**The band gaps of crystals of space group R-3c from calculation**

Using VASP 6.6.1, I obtained the band gaps of 17 crystals of space group R-3c at the PBE+U level. These calculated values are listed in the table. The crystal structures were relaxed beforehand with PBE. I obtained the mean atomic mass from the chemical formula alone, not from the calculations.

| crystal | mean atomic mass (u) | band gap (eV) |
|---|---|---|
| FeCO3 | 23.17 | 0.0 |
| ScMnO3 | 29.58 | 0.0 |
| ScFeO3 | 29.76 | 0.6 |
| In2O3 | 55.53 | 1.0 |
| ScCoO3 | 30.38 | 1.5 |
| Na3AgO2 | 34.81 | 1.8 |
| Na3CuO2 | 27.42 | 2.0 |
| Ga2O3 | 37.49 | 2.4 |
| YFeO3 | 38.55 | 3.0 |
| LaGaO3 | 51.33 | 3.4 |
| NiCO3 | 23.74 | 3.9 |
| Gd2O3 | 72.50 | 3.9 |
| ScAlO3 | 23.99 | 3.9 |
| FeF3 | 28.21 | 4.1 |
| MgCO3 | 16.86 | 5.0 |
| YAlO3 | 32.78 | 5.1 |
| Al2O3 | 20.39 | 5.8 |

The band gap and the mean atomic mass show no consistent relation across these crystals. Splitting the table, the 3 crystals that contain aluminium average 4.9 eV in band gap, while the others average 2.3 eV. Along Al2O3 5.8 eV, Ga2O3 2.4 eV, In2O3 1.0 eV, where one element descends its group, each step brings a drop in the band gap.